# Calculated effective electron mass and lattice parameter a of crystals of space group I-4m2 that contain fluorine

This table reports calculated effective electron mass and lattice parameter a for 6 crystals of space group I-4m2 that contain fluorine. The calculations were made with SCAN in VASP.

```
crystal,electron mass (mₑ),a (Å)
KAlF4,0.577,7.1228
KGaF4,0.659,7.3297
KScF4,2.712,7.6665
CsGaF4,0.599,7.7156
KInF4,0.709,7.7785
CsScF4,2.829,8.1526
```

- At 8.1526 Å, the lattice parameter a of CsScF4 is the largest in the set. The smallest lattice parameter a belongs to KAlF4, with 7.1228 Å.
- A larger effective electron mass usually goes together with a larger lattice parameter a in this table.
- The tendency does not hold for KGaF4 and CsGaF4. The effective electron mass is 0.659 mₑ for KGaF4 and 0.599 mₑ for CsGaF4, so it is larger for KGaF4, whereas the lattice parameter a of KGaF4 (7.3297 Å) is smaller than that of CsGaF4 (7.7156 Å).
- Each step down the group in KAlF4 7.1228 Å, KGaF4 7.3297 Å, KInF4 7.7785 Å brings an increase in lattice parameter a.